I ran PBEsol calculations in VASP 6.6.1 on 12 crystals that contain tin to get their maximum zone-centre phonon frequency without LO shift, shear modulus and bulk modulus. The table gives the results.

| crystal | structure | max. phonon at Γ, no LO shift (cm⁻¹) | shear modulus (GPa) | bulk modulus (GPa) |
|---|---|---|---|---|
| TiSi2SnO8 | Immm | 837.7 | 136.9 | 248.0 |
| Si4SnC5 | I-4 | 815.7 | 159.9 | 202.0 |
| Si3Ge2SnN8 | Pm | 989.1 | 77.1 | 155.1 |
| SnO2 | Fd-3m | 946.2 | 54.4 | 88.7 |
| Si7Sn | P-4m2 | 484.7 | 53.5 | 84.4 |
| LiSnBO4 | I-4 | 919.6 | 40.5 | 81.6 |
| Si7GeSn2 | Imm2 | 466.8 | 45.9 | 76.6 |
| Si3GeSn2 | Imm2 | 425.4 | 42.0 | 67.1 |
| ZnSnAsP | P3m1 | 320.1 | 31.9 | 61.6 |
| Na2SnO3 | Cmcm | 674.7 | 26.9 | 60.4 |
| SiSn | Pmma | 406.0 | 33.3 | 60.2 |
| La3Sn | Cu3Au type | 109.6 | 27.2 | 48.5 |

Where the bulk modulus is higher, the maximum zone-centre phonon frequency without LO shift tends to be higher too, with some exceptions. TiSi2SnO8 does not fit this: its bulk modulus is higher than that of Si3Ge2SnN8 (248.0 GPa against 155.1 GPa), yet its maximum zone-centre phonon frequency without LO shift is lower (837.7 cm⁻¹ against 989.1 cm⁻¹).